We calculated the band gaps of 8 crystals that contain gallium. The method was vdW-DF-C09, and the program was SIESTA. Before these calculations, all structures had been relaxed with PBE+D3(BJ). The mean atomic mass is not a calculated result. It follows directly from the chemical formula.

```
crystal,structure,mean atomic mass (u),band gap (eV)
Ga2B2PN3,Pmm2,29,0.000
Ga2B2AsN3,Pmm2,35,0.000
AlGaBAs3,P6_3mc,55,0.000
ScGaBAs3,P6_3mc,58,0.000
Ga2SeS,P-3m1,63,1.174
GaAuCl4,C2/m,68,1.096
VGaHg4O8,F222,75,0.843
Ga2TeSe,P-3m1,87,0.380
```

- Sorting by mean atomic mass roughly sorts the crystals by band gap as well. Where the mean atomic mass is higher, the band gap is usually larger.
- Compare Ga2TeSe with Ga2SeS. The mean atomic mass is 87 u for Ga2TeSe and 63 u for Ga2SeS. The band gap, however, is 0.380 eV for Ga2TeSe and 1.174 eV for Ga2SeS, so that of Ga2TeSe is smaller.
- The mean band gap is 0.000 eV for the 4 crystals that contain boron. It is 0.873 eV for all other crystals listed.